Densities of states near the Fermi level of crystals of space group P3m1

For 8 crystals of space group P3m1, the table gives the densities of states near the Fermi level as obtained from PBE calculations carried out with SIESTA 5.4.2. The atomic positions and cell shapes had already been relaxed with PBEsol before the present calculations. No calculation enters the mean atomic mass. It follows from the formula of each crystal.

```
crystal	DOS within 0.2 eV of the Fermi level (states/eV per atom)	mean atomic mass (u)
AlIn5Pd3	0.36	102.3
Al6NiPt3	0.19	80.6
NbSi4C5	0.32	26.5
Mn2Fe3Co	1.28	56.1
FeNiSbBr	1.27	79.1
Rh3Ru7	0.97	101.6
CdSiTeC	0.25	70.0
TaSi4C5	0.26	35.3
```

Of the crystals listed, Mn2Fe3Co has the highest density of states near the Fermi level, 1.28 states/eV per atom, and Al6NiPt3 the lowest, 0.19 states/eV per atom. For these crystals, the density of states near the Fermi level and the mean atomic mass appear to be unrelated. The 3 crystals that contain carbon have a mean density of states near the Fermi level of 0.28 states/eV per atom, compared with 0.81 states/eV per atom for the rest.